Calculated work function and density of states near the Fermi level of films that contain aluminium

Calculated values of the work function and density of states near the Fermi level follow for 9 films that contain aluminium. The method is optB88-vdW, and the program is VASP. The geometries come from an earlier relaxation with PBE.

```
crystal,crystal structure,film,work function (eV),DOS within 0.2 eV of the Fermi level (states/eV per atom)
Al6Co(001),C2/m,6.3 Å,4.244,0.531
La9Al2In(111),–,"9 Å, Al at the surface",3.278,1.413
TiTaAlC(11-20),R3m,9.2 Å,3.853,0.526
Al2Cu(0001),CdI2 type,12.4 Å,4.391,0.416
Al5Co2(100),C2/m,4.2 Å,4.576,0.711
AlRh(110),CsCl type,10.6 Å,5.071,0.373
LaMgAlAu(110),F-43m,10.2 Å,3.656,0.719
AlPt(110),CsCl type,19.7 Å,4.974,0.346
AlAg(11-20),R-3m,8.9 Å,4.619,0.409
```

- In the table, La9Al2In(111) has the highest density of states near the Fermi level, at 1.413 states/eV per atom, and AlPt(110) has the lowest density of states near the Fermi level, at 0.346 states/eV per atom.
- The density of states near the Fermi level tends to fall as the work function rises.
- Compare Al5Co2(100) with TiTaAlC(11-20): the work function is 4.576 eV and 3.853 eV, so Al5Co2(100) has the larger work function. The density of states near the Fermi level of Al5Co2(100) (0.711 states/eV per atom) is nevertheless higher than that of TiTaAlC(11-20) (0.526 states/eV per atom).